Calculated maximum atomic spin moments across crystals that contain tellurium

Here we have 9 crystals that contain tellurium. Their maximum atomic spin moments were computed with AM05, using SIESTA. The crystal structures had been relaxed beforehand, using PBEsol. The mean atomic mass simply comes from the formula and is not an output of the calculations.

| crystal | structure | mean atomic mass (u) | max. spin moment of an atom (μB) |
|---|---|---|---|
| MnCoTe2 | Pmma | 92.27 | 2.8 |
| LiCrTe2 | P-3m1 | 78.53 | 3.3 |
| CrCuTe2 | P-3m1 | 92.69 | 3.3 |
| MnFeTe2 | P-3m1 | 91.50 | 3.4 |
| CrAuTe2 | P-3m1 | 126.04 | 3.4 |
| Mn2TeSe | P-6m2 | 79.11 | 4.0 |
| RbMnTe2 | I-4m2 | 98.90 | 4.1 |
| MgMnTe2 | Cm | 83.61 | 4.3 |
| Mn2TeSe | Cm | 79.11 | 4.3 |

LiCrTe2 and Mn2TeSe (P-6m2) have nearly the same mean atomic mass (78.53 u and 79.11 u), but clearly different maximum atomic spin moments: 3.3 μB against 4.0 μB. Knowing the mean atomic mass of a crystal here tells you little about its maximum atomic spin moment. Averaged over the 3 crystals that contain chromium, the maximum atomic spin moment is 3.3 μB, compared with 3.8 μB for the rest.